## A table of density and volume per atom for crystals that contain tantalum

The density and volume per atom of 17 crystals that contain tantalum fill the table below. None of these numbers is measured. VASP computes them all with PBE.

| crystal | density (g/cm³) | volume per atom (Å³) |
|---|---|---|
| TaMoC2 (R-3m) | 11.528 | 10.84 |
| TaPtGe (P4/nmm) | 14.266 | 17.41 |
| TaGe2Sn (P3m1) | 6.647 | 27.79 |
| Ti2TaNbO8 (Immm) | 6.034 | 11.41 |
| TiTaAlRu (P4mm) | 9.189 | 16.12 |
| TaV3O8 (C2/m) | 6.030 | 10.60 |
| Ta3NbC4 (P4/mmm) | 12.629 | 11.24 |
| TaWGe4 (Cmmm) | 11.357 | 15.97 |
| Ta2VOs (Heusler) | 15.747 | 15.90 |
| HfTaMoC3 (C2/m) | 12.006 | 11.33 |
| TaMo5 (P4/mmm) | 11.306 | 16.17 |
| ZrTi2TaSi4 (Pm) | 6.358 | 15.68 |
| ZrTaGe2 (Pmmm) | 9.553 | 18.14 |
| BaSrTaInO6 (F-43m) | 7.087 | 14.45 |
| TaNbN2 (Pmm2) | 11.454 | 10.94 |
| TaCo2Ag (P4/mmm) | 12.367 | 13.65 |
| Y6TaNbO14 (C2/m) | 5.812 | 13.39 |

No crystal here has a volume per atom above that of TaGe2Sn, 27.79 Å³, and none falls below that of TaV3O8, 10.60 Å³. This set of crystals reveals no clear connection between the density and the volume per atom. Mean atomic mass divided by volume per atom gives the density. With u for mass and Å³ for volume, the factor 1.6605 turns this into g/cm³. Among the crystals, 4 contain germanium. Their mean volume per atom is 19.83 Å³, against 13.21 Å³ for all the others.